### Minimum direct gaps, computed for crystals of space group P4/mmm that contain oxygen

The following table gives minimum direct gaps for 15 crystals of space group P4/mmm that contain oxygen, as calculated by SIESTA at the PBEsol level. All structures had been relaxed beforehand using PBE. The mean atomic mass is not a calculated result. It follows from the chemical formula.

```
crystal    mean atomic mass (u)  minimum direct gap (eV)
SrCaZr2O6                 40.61                    3.521
LiTi2BiO6                 40.76                    2.281
LaYSc2O6                  41.37                    2.521
BaCaZr2O6                 45.59                    3.415
LiGe2BiO6                 45.72                    1.303
Sr2TaAlO6                 47.92                    1.602
Sr2HfTiO6                 49.76                    2.095
Ba2ZrTiO6                 50.97                    1.966
TaGaSn2O6                 58.41                    1.439
TaInSn2O6                 62.92                    1.697
Ba2ZrHfO6                 64.04                    3.225
ZrTiPb2O6                 64.95                    1.666
Hf3SnO8                   65.18                    1.488
BaSrHf2O6                 67.79                    3.786
ZrSnPb2O6                 72.03                    2.199
```

The largest minimum direct gap in the table is that of BaSrHf2O6 (3.786 eV), the smallest that of LiGe2BiO6 (1.303 eV). No clear dependence of minimum direct gap on mean atomic mass is apparent in these data. For SrCaZr2O6 and LaYSc2O6, mean atomic mass is nearly the same, 40.61 u and 41.37 u. Minimum direct gap, at 3.521 eV and 2.521 eV, is clearly different.